**A table of crystals of space group P3m1 and their formation energy, density and volume per atom**

We calculated the formation energy, density and volume per atom for 13 crystals of space group P3m1 with PET-OMat-S+D3(BJ) in UPET 0.3.1, and the results are listed below.

```
crystal     formation energy (eV/atom)  density (g/cm³)  volume per atom (Å³)
Al4Se3S                          -0.71            3.298                23.721
ScGaS3                           -1.40            3.350                20.902
GaInS2                           -0.64            4.353                23.717
Be2SbI                            0.10            4.628                23.922
TiSnSe2S2                        -0.81            4.852                22.168
Sn2SeS3                          -0.49            4.881                23.392
In4TeSe2S                        -0.44            5.356                30.109
Hf2Sn2SeS7                       -1.10            5.514                22.532
Zn3HgSe4                         -0.51            6.092                24.282
ZnHgTeSe                         -0.26            6.823                28.751
HgPbTe2                          -0.05            7.330                37.546
AgAuBr2                          -0.21            7.338                26.287
W4TeSe4S3                        -0.62            9.011                19.581
```

Of all the crystals in the table, Be2SbI has the highest formation energy, 0.10 eV/atom, and ScGaS3 has the lowest, -1.40 eV/atom. Crystals with a larger volume per atom mostly have a higher formation energy as well. The trend is not followed by In4TeSe2S and Be2SbI. The volume per atom of In4TeSe2S is larger (30.109 Å³, against 23.922 Å³ for Be2SbI), while the formation energy of In4TeSe2S, at -0.44 eV/atom, is lower than the 0.10 eV/atom of Be2SbI. Here is one more case that breaks the pattern. The volume per atom is larger for Hf2Sn2SeS7 (22.532 Å³) than for W4TeSe4S3 (19.581 Å³), yet the formation energy of Hf2Sn2SeS7, -1.10 eV/atom, is lower than the -0.62 eV/atom found for W4TeSe4S3. Al4Se3S and Be2SbI have nearly the same volume per atom (23.721 Å³ and 23.922 Å³), but clearly different values of the formation energy: -0.71 eV/atom and 0.10 eV/atom. On average, the formation energy is -0.78 eV/atom for the 8 crystals that contain sulfur and -0.19 eV/atom for the remaining ones.